The table lists 16 films with (10-11) faces that contain oxygen with their band gap and electron affinity, calculated with r2SCAN in the unnamed code.

\begin{tabular}{lrrrr}
\hline
crystal & crystal structure & film & band gap (eV) & electron affinity (eV) \\
\hline
CaSnO3(10-11) & R-3 & 13.6 Å & 2.72 & 2.5 \\
Ag6TeO6(10-11) & R-3 & 10.0 Å & 0.45 & 5.1 \\
SrTa2O6(10-11) & P-31m & 10.4 Å & 4.85 & 2.6 \\
CoAs2O6(10-11) & P-31m & 6.1 Å & 1.53 & 5.2 \\
Zr2Ge4SO11(10-11) & – & 12 Å, S at the surface & 2.93 & 3.8 \\
TiFeO3(10-11) & R-3 & 8.3 Å & 0.20 & 3.9 \\
GeO2(10-11) & P3\_121 & 13.8 Å & 1.09 & 6.8 \\
Zr2Ge4SeO11(10-11) & – & 12 Å, Se at the surface & 2.68 & 3.7 \\
Li2Nb2SeO5(10-11) & – & 9 Å, Se at the surface & 2.45 & 4.5 \\
LiNbO3(10-11) & – & 9 Å, O at the surface & 4.15 & 3.5 \\
Sc2O3(10-11) & P-3m1 & 10.3 Å & 1.85 & 1.7 \\
MgGeO3(10-11) & R-3 & 8.2 Å & 3.08 & 3.1 \\
TiNiO3(10-11) & R-3 & 8.4 Å & 1.57 & 4.6 \\
TiZnO3(10-11) & R-3 & 16.7 Å & 3.23 & 3.7 \\
ScInO3(10-11) & R-3 & 13.2 Å & 2.84 & 3.5 \\
ZnGeO3(10-11) & R-3 & 8.2 Å & 2.39 & 5.0 \\
\hline
\end{tabular}

A larger electron affinity tends to go with a smaller band gap, though not in every case. TiZnO3(10-11) and Sc2O3(10-11) run against this. TiZnO3(10-11) has the larger electron affinity (3.7 eV against 1.7 eV), but its band gap, 3.23 eV, is larger than the 1.85 eV of Sc2O3(10-11).